## Band gaps for crystals of four elements

Calculated band gaps for 10 crystals of four elements are given in the table. The calculations used GLLB-SC as implemented in GPAW 26.7.0. These values refer to structures relaxed beforehand with r2SCAN+D3(BJ). Note that the mean atomic mass column comes from the chemical formula, not from the calculations.

```
crystal	structure	band gap (eV)	mean atomic mass (u)
WMoSe3S	P2_1/m	1.4	91.46
ScSbTeSe2	R3m	1.2	90.45
WMoSe2S2	P-6m2	0.7	83.64
Hf2TiSe3S3	Cm	0.7	81.99
GeSnSe2S2	P1	2.8	68.90
As4TeSeS4	Imm2	2.5	63.45
ZrHfTiS6	R3	1.3	56.66
CdMoTeO6	P-42_1m	4.7	47.99
AgCNO	Cmcm	3.5	37.47
AgCNO	P2_1/m	4.9	37.47
```

Of the crystals listed, 3 contain oxygen. Their mean band gap is 4.4 eV, while the others have a mean of 1.5 eV. The mean atomic mass and the band gap broadly move in opposite directions. Crystals with a higher mean atomic mass mostly have a smaller band gap. One departure from the trend: WMoSe3S has a higher mean atomic mass than Hf2TiSe3S3 (91.46 u versus 81.99 u), while its band gap is larger (1.4 eV versus 0.7 eV). GeSnSe2S2 and ZrHfTiS6 do not follow the tendency either. For GeSnSe2S2 the mean atomic mass is higher (68.90 u, as opposed to 56.66 u for ZrHfTiS6), whereas its band gap is larger, 2.8 eV compared with 1.3 eV.